## Sheets that contain tin: calculated ionisation energy, electron affinity and minimum direct gap

Using LDA in Quantum ESPRESSO, we calculated the ionisation energy, electron affinity and minimum direct gap of 10 sheets that contain tin, which the table below summarizes. All structures used here were relaxed beforehand with rev-vdW-DF2.

| crystal | form | ionisation energy (eV) | electron affinity (eV) | minimum direct gap (eV) |
|---|---|---|---|---|
| Sn2TeSe | single layer | 4.3 | 3.98 | 0.418 |
| GeSnTe2 | single layer | 4.7 | 4.04 | 0.737 |
| SnO | 5 layers | 4.5 | 4.12 | 1.689 |
| SnPbO2 | 4 layers | 5.0 | 4.14 | 1.619 |
| GeSnS2 | single layer | 5.1 | 4.15 | 1.404 |
| GeSnO2 | single layer | 5.9 | 4.16 | 2.143 |
| CdSnCl4 | 2 layers | 7.0 | 4.24 | 3.142 |
| GeSnSe2 | 2 layers | 5.0 | 4.27 | 1.066 |
| SnBiSbTe4 | single layer | 5.2 | 4.59 | 0.871 |
| PtSnSe4 | single layer | 5.7 | 4.93 | 1.120 |

A larger electron affinity is, in most cases, accompanied by a higher ionisation energy. The trend does not hold for GeSnSe2 and GeSnO2. Although the electron affinity of GeSnSe2 is larger (4.27 eV compared with 4.16 eV), its ionisation energy is lower, at 5.0 eV against 5.9 eV.